### Minimum direct gaps of crystals that contain aluminium

Listed are 10 crystals that contain aluminium and their minimum direct gaps. The calculations used r2SCAN and were carried out in Quantum ESPRESSO. The structures come from an earlier relaxation with PBE+D3(BJ). No calculation lies behind the mean atomic mass. It follows directly from the formula.

\begin{tabular}{lrrr}
\hline
crystal & structure & mean atomic mass (u) & minimum direct gap (eV) \\
\hline
AlBP2 & P-6m2 & 24.9 & 1.152 \\
Al2PN & P-6m2 & 24.7 & 0.942 \\
AlB3P4 & Pmm2 & 22.9 & 0.876 \\
AlBPN & P-6m2 & 20.7 & 1.145 \\
AlB5P3N3 & Cm & 18.0 & 1.350 \\
AlBN2 & P3m1 & 16.5 & 2.151 \\
AlB3N4 & C2/m & 14.4 & 2.929 \\
AlB5N6 & P-6m2 & 13.8 & 3.302 \\
AlB5N6 & P-62m & 13.8 & 4.023 \\
AlB7N8 & Amm2 & 13.4 & 3.415 \\
\hline
\end{tabular}

- The minimum direct gap ranges from 0.876 eV for AlB3P4 to 4.023 eV for AlB5N6 (P-62m).
- The minimum direct gap mostly runs against the mean atomic mass. A higher mean atomic mass usually comes with a smaller minimum direct gap.
- Compare AlBP2 with AlB3P4. With 24.9 u against 22.9 u, AlBP2 has the higher mean atomic mass. Its minimum direct gap, however, is larger, at 1.152 eV against 0.876 eV.
- Crystals that contain phosphorus, 5 in all, average 1.093 eV in minimum direct gap, against 3.164 eV for the rest.